Computed values of substitution energy, distance to the site's neighbours, maximum gap near the Fermi level and change in volume per atom for point defects in crystals that contain gallium

This table holds calculated substitution energy, distance to the site's neighbours, maximum gap near the Fermi level and change in volume per atom for 9 point defects in crystals that contain gallium. I ran the calculations in VASP at the PBEsol level.

| crystal | crystal structure | defect | substitution energy (eV) | mean distance to neighbours (Å) | max. gap near the Fermi level (eV) | change in volume (%) |
|---|---|---|---|---|---|---|
| ScGaInN3 | P3m1 | Al-doped, cell of 24 atoms | −2.00 | 2.1286 | 1.61 | −0.9 |
| Ga4In2AsP5 | Cm | Hg-doped, cell of 24 atoms | 1.07 | 2.5021 | 0.39 | −0.7 |
| SrGaSiH | P3m1 | Al-doped, cell of 36 atoms | 0.01 | 1.7534 | 0.28 | 0.2 |
| AlGaAsP | R3m | Ge-doped, cell of 28 atoms | 1.74 | 2.4278 | 1.19 | 0.3 |
| Ga3InP4 | R3m | Cd-doped, +3% biaxial strain in the (0001) plane, cell of 32 atoms | 1.27 | 2.5239 | 0.61 | 0.4 |
| GaAl3N4 | Pm-3m | C-doped, cell of 32 atoms | 4.41 | 2.0535 | 1.47 | 1.0 |
| ScGaN2 | P3m1 | Sn-doped, cell of 36 atoms | 1.94 | 2.1457 | 1.73 | 2.2 |
| GaN | wurtzite | Ca-doped, cell of 36 atoms | 1.86 | 2.2308 | 1.80 | 2.7 |
| MgGa2O4 | Imma | In-doped, cell of 28 atoms | 1.27 | 2.1409 | 2.46 | 2.8 |

Crystals with a higher substitution energy mostly have a larger change in volume per atom as well. The tendency does not hold for C-doped GaAl3N4 and In-doped MgGa2O4. The substitution energy of C-doped GaAl3N4 is higher (4.41 eV against 1.27 eV), but its change in volume per atom (1.0 %) is smaller than that of In-doped MgGa2O4 (2.8 %). I split the table into the 3 crystals that contain indium and the others. The mean substitution energy is 0.11 eV for the first group and 1.87 eV for the second. In this table the highest substitution energy belongs to C-doped GaAl3N4, with 4.41 eV, and the lowest substitution energy to Al-doped ScGaInN3, with −2.00 eV. The defects carry no charge, and each energy assumes that atoms are exchanged with the pure elements.